Computed defect formation energy, maximum shift of a host atom and outward shift of the neighbours of selected point defects in crystals that contain niobium

The data set contains 7 point defects in crystals that contain niobium. For each, the defect formation energy, maximum shift of a host atom and outward shift of the neighbours were calculated with PET-OMat-S, using UPET.

\begin{tabular}{lrrrrr}
\hline
crystal & crystal structure & defect & defect formation energy (eV) & max. shift of a host atom (Å) & mean outward shift of neighbours (Å) \\
\hline
TaNb3Al4O16 & Immm & Al vacancy (site 1 of 2), cell of 23 atoms & 11.55 & 0.363 & 0.23 \\
NbIr2BiS8 & – & Ir vacancy (site 2 of 2), sheet, cell of 35 atoms & 3.49 & 0.625 & 0.13 \\
TaNb2CN2 & P-6m2 & Nb vacancy, +1.5\% biaxial strain in the (0001) plane, cell of 23 atoms & 4.88 & 0.136 & 0.12 \\
TiNb3N4 & P-6m2 & Ti vacancy, cell of 31 atoms & 3.59 & 0.117 & 0.11 \\
HfTaNbC3 & Imm2 & Nb vacancy, cell of 29 atoms & 4.80 & 0.082 & 0.06 \\
NbWSi3Ge & Pm & Ge-on-Si antisite (next to 4 Ge, 3 Nb, 1 Si and 2 W), cell of 24 atoms & 0.45 & 0.032 & 0.02 \\
Nb3WSi8 & Immm & Si vacancy (site 1 of 3), cell of 35 atoms & 2.70 & 0.087 & 0.02 \\
\hline
\end{tabular}

As a tendency, the maximum shift of a host atom is larger for crystals whose outward shift of the neighbours is larger. The Al vacancy in TaNb3Al4O16 and the Ir vacancy in NbIr2BiS8 run against the tendency: with an outward shift of the neighbours of 0.23 Å against 0.13 Å, the Al vacancy in TaNb3Al4O16 has the larger outward shift of the neighbours, whereas its maximum shift of a host atom, 0.363 Å against 0.625 Å, is smaller. For the 3 crystals that contain tantalum, the outward shift of the neighbours averages 0.14 Å. The other crystals average 0.07 Å.

The energies listed refer to neutral defects, for which atoms are exchanged with the pure elements.